Gap between filled and empty levels and maximum atomic spin moment of point defects in crystals that contain silicon

This entry collects 11 point defects in crystals that contain silicon. For each one I list the gap between filled and empty levels and maximum atomic spin moment, calculated in VASP at the PBE+D3(BJ) level. I used structures relaxed beforehand with PBEsol.

| crystal | crystal structure | defect | gap between filled and empty levels (eV) | max. spin moment of an atom (μB) |
|---|---|---|---|---|
| SiO2 | P3_221 | 5.56% N | 0.9 | 0.542 |
| Si3CO8 | C2 | H interstitial, cell of 25 atoms | 1.7 | 0.397 |
| SiBi12O20 | I23 | N-doped, cell of 33 atoms | 0.0 | 0.393 |
| SiGe5N8 | I-4 | C-doped, cell of 28 atoms | 0.9 | 0.367 |
| Si3Ge3N8 | P-6 | C-doped, cell of 28 atoms | 0.5 | 0.362 |
| Si3N4 | P31c | O-doped, cell of 28 atoms | 0.8 | 0.293 |
| Mg2SiGeO6 | R3 | Mg vacancy (site 1 of 2), cell of 39 atoms | 0.0 | 0.246 |
| Si3GeO8 | C2 | B-doped, cell of 24 atoms | 0.2 | 0.246 |
| SiGeN2O | Cm | 25% Al | 0.0 | 0.184 |
| Si2GeN4 | I-42d | Al-doped, cell of 28 atoms | 0.0 | 0.086 |
| Cs2SiAsP | Ima2 | P-on-Si antisite, cell of 30 atoms | 0.1 | 0.085 |

Similar maximum atomic spin moment, different gap between filled and empty levels: the H interstitial in Si3CO8 has 0.397 μB and 1.7 eV, N-doped SiBi12O20 has 0.393 μB and 0.0 eV. I see a tendency for the gap between filled and empty levels to be larger where the maximum atomic spin moment is larger. Compare N-doped SiBi12O20 and B-doped Si3GeO8. The maximum atomic spin moment of N-doped SiBi12O20 is larger (0.393 μB against 0.246 μB), and still its gap between filled and empty levels is smaller (0.0 eV against 0.2 eV).